The table covers 16 films with (010) faces. For each one it lists the mean nearest-neighbour distance and surface energy, as calculated in MACE 0.3.16 with MACE-MPA-0.

```
crystal          crystal structure    film  mean nearest-neighbour distance (Å)  surface energy (J/m²)
Sb4Te5Se(010)                   Cm   8.5 Å                               2.7906                    0.2
HfTiSiGe(010)               P2_1/m   3.7 Å                               2.6194                    1.6
TiSi(010)                     Cmmm   6.3 Å                               2.6105                    1.2
NiSb2(010)                    Pnnm  12.7 Å                               2.5377                    0.6
Al3NiRu2(010)                 Cmmm  12.3 Å                               2.5372                    2.1
TiAl4Co(010)                  Amm2   9.8 Å                               2.5353                    1.5
Ga3InSbAs3(010)                 Cm  10.4 Å                               2.5233                    0.5
Fe3Co2Ni(010)                 Cmmm   5.8 Å                               2.4307                    2.3
NiPtSi2(010)                Pmn2_1  10.8 Å                               2.3487                    1.7
TiCoSi(010)                   Pnma   3.7 Å                               2.3372                    2.3
HfCoNiSi2(010)                C2/m   7.4 Å                               2.3345                    2.2
GaIn3N4(010)                    Cm   8.6 Å                               2.0415                    1.3
YTaO4(010)                    P2/c  11.1 Å                               1.9743                    0.6
RhIrO4(010)                   Cmmm   6.4 Å                               1.9528                    0.7
Sc2HfGeO7(010)                  Cm   8.8 Å                               1.8913                    1.1
GaPN2O(010)                     Cm  13.2 Å                               1.6468                    1.6
```

The mean nearest-neighbour distance runs from 1.6468 Å for GaPN2O(010) up to 2.7906 Å for Sb4Te5Se(010). Sorting the table by surface energy does not put the mean nearest-neighbour distance in any recognisable order.